For 12 crystals of three elements, band gaps were calculated with TASK using GPAW 26.7.0. The results are given below. Prior to these calculations, all structures had been relaxed with PBE+D3(BJ). Unlike the other columns, the mean atomic mass does not come from the calculations but from the formula.

| crystal | structure | band gap (eV) | mean atomic mass (u) |
|---|---|---|---|
| AlInS3 | Cm | 2.08 | 47.60 |
| GeSnS4 | P2/m | 1.46 | 53.26 |
| Ga2TeSe | P-6m2 | 1.05 | 86.50 |
| Ta3SeI7 | P6_3mc | 1.04 | 137.28 |
| W4Se7S | P3m1 | 0.99 | 110.02 |
| ZrPtS4 | P2/m | 0.97 | 69.09 |
| W4SeS7 | P3m1 | 0.96 | 86.56 |
| Ga3InTe4 | P3m1 | 0.93 | 104.30 |
| PdSO | R3m | 0.80 | 51.49 |
| TiSnS4 | P-3m1 | 0.75 | 49.14 |
| TiPtS4 | P2/m | 0.65 | 61.86 |
| GeSn3Se8 | P-3m1 | 0.51 | 88.38 |

Of all entries, AlInS3 shows the largest band gap (2.08 eV) and GeSn3Se8 the smallest (0.51 eV). In this table, band gap and mean atomic mass appear unrelated. Similar band gap does not imply similar mean atomic mass: Ga2TeSe (1.05 eV, 86.50 u) and Ta3SeI7 (1.04 eV, 137.28 u) are an example.